For 11 crystals of three elements, the table gives the band gap and minimum optical phonon frequency calculated with PBEsol in Quantum ESPRESSO. Unlike the other columns, the mean atomic mass comes directly from the formula.

| crystal | mean atomic mass (u) | band gap (eV) | min. optical phonon at Γ (cm⁻¹) |
|---|---|---|---|
| SrMgF4 (P4/nmm) | 31.32 | 5.92 | -114 |
| Ag2PdO2 (Immm) | 70.83 | 0.00 | 32 |
| SrAl2Te4 (I422) | 93.14 | 1.25 | 36 |
| Ga3P2N (P3m1) | 47.52 | 0.00 | 70 |
| Al3P2N (P3m1) | 26.15 | 0.00 | 87 |
| Sr3Al2O6 (I4/mmm) | 37.53 | 2.08 | 99 |
| Ca3NF3 (Pm-3m) | 27.32 | 2.17 | 141 |
| MgSnN2 (I-42d) | 42.76 | 1.06 | 162 |
| TiAlN2 (P3m1) | 25.72 | 0.00 | 188 |
| CaHF (half-Heusler) | 20.03 | 4.54 | 260 |
| Al2CO (P-6m2) | 20.49 | 1.78 | 299 |

Where the minimum optical phonon frequency is higher, the mean atomic mass tends to be lower. One exception is Ga3P2N: its minimum optical phonon frequency is higher than that of SrMgF4 (70 cm⁻¹ against -114 cm⁻¹), yet its mean atomic mass is higher (47.52 u against 31.32 u). Of all entries, Al2CO has the highest minimum optical phonon frequency, at 299 cm⁻¹, and SrMgF4 the lowest, at -114 cm⁻¹. As is usual for phonon tables, imaginary frequencies appear with a negative sign. A structure with such a frequency is not stable in this form.